Net spin moment per atom, density of states near the Fermi level and degree of spin polarisation near the Fermi level computed for crystals of space group P4/mmm

The table lists net spin moment per atom, density of states near the Fermi level and degree of spin polarisation near the Fermi level for 20 crystals of space group P4/mmm, calculated with PBEsol in GPAW 26.7.0. Structures were relaxed beforehand with PBE. Mean atomic masses follow from the formulas, not from the calculations.

| crystal | net moment per atom (μB) | mean atomic mass (u) | DOS within 0.2 eV of the Fermi level (states/eV per atom) | degree of spin polarisation (%) |
|---|---|---|---|---|
| Ba2TaRuO6 | 0.1 | 65.27 | 0.3 | 29.76 |
| YCoPb5 | 0.1 | 169.12 | 0.6 | 28.68 |
| CeLuSn6 | 0.1 | 128.42 | 1.0 | 30.36 |
| NiSnPF | 0.2 | 56.84 | 1.1 | 79.37 |
| VMoN2 | 0.1 | 43.73 | 0.9 | 16.09 |
| Fe2PdRu | 1.2 | 79.80 | 1.1 | 1.91 |
| CoCu2Ag | 0.4 | 73.47 | 0.8 | 67.92 |
| Mn2NiAu | 2.1 | 91.38 | 0.7 | 50.10 |
| HfVN2 | 0.3 | 64.36 | 0.7 | 45.00 |
| Fe2CoPd | 1.9 | 69.26 | 0.7 | 58.77 |
| FeNiIr2 | 0.8 | 124.74 | 1.3 | 16.37 |
| MnSn | 1.7 | 86.82 | 0.8 | 24.83 |
| MnFePt6 | 1.1 | 160.16 | 0.8 | 2.26 |
| La2VCrO6 | 0.5 | 47.68 | 0.4 | 39.72 |
| MnGa | 1.3 | 62.33 | 0.5 | 29.98 |
| Mn2TeSe | 2.3 | 79.11 | 0.6 | 15.95 |
| CaFe2PbO6 | 0.7 | 45.50 | 0.2 | 24.36 |
| Lu2VCrO6 | 0.4 | 54.89 | 0.3 | 29.60 |
| NbRuPb2O6 | 0.1 | 70.44 | 0.3 | 32.88 |
| NbCrSiC | 0.4 | 46.25 | 0.6 | 5.58 |

At 79.37 %, the degree of spin polarisation near the Fermi level of NiSnPF is the highest degree of spin polarisation near the Fermi level in the table. At 1.91 %, that of Fe2PdRu is the lowest degree of spin polarisation near the Fermi level. These entries show no clear dependence of the net spin moment per atom on the degree of spin polarisation near the Fermi level. The degree of spin polarisation near the Fermi level hardly separates Ba2TaRuO6 (29.76 %) from MnGa (29.98 %), while the net spin moment per atom does, at 0.1 μB and 1.3 μB. The 3 crystals that contain cobalt have a mean degree of spin polarisation near the Fermi level of 51.79 %, the others one of 27.89 %.